Calculated minimum direct gaps of crystals of space group P2_1

Please find below the minimum direct gaps of 8 crystals of space group P2_1, which I calculated with HSE06@PBE in GPAW. The calculations used crystal structures that had previously been relaxed with r2SCAN. The mean atomic mass follows from the formula alone and was not calculated.

| crystal | minimum direct gap (eV) | mean atomic mass (u) |
|---|---|---|
| Na2PHO4 | 6.90 | 17.7 |
| SiGeN2O | 5.48 | 28.9 |
| SiGeP2O | 2.23 | 35.7 |
| Zn2SiGeN4 | 4.18 | 35.9 |
| YNbO4 | 4.96 | 41.0 |
| NaAgGeS3 | 2.60 | 49.9 |
| SiGe | 1.17 | 50.4 |
| Ru2SiGe | 0.43 | 75.7 |

Crystals with a higher mean atomic mass tend, on the whole, to have a smaller minimum direct gap. This does not hold for YNbO4 and SiGeP2O. The mean atomic mass of YNbO4 is higher, at 41.0 u against 35.7 u, but its minimum direct gap is larger, at 4.96 eV against 2.23 eV. The minimum direct gap ranges from 0.43 eV for Ru2SiGe to 6.90 eV for Na2PHO4. The 4 crystals that contain oxygen have a mean minimum direct gap of 4.89 eV, the others one of 2.09 eV.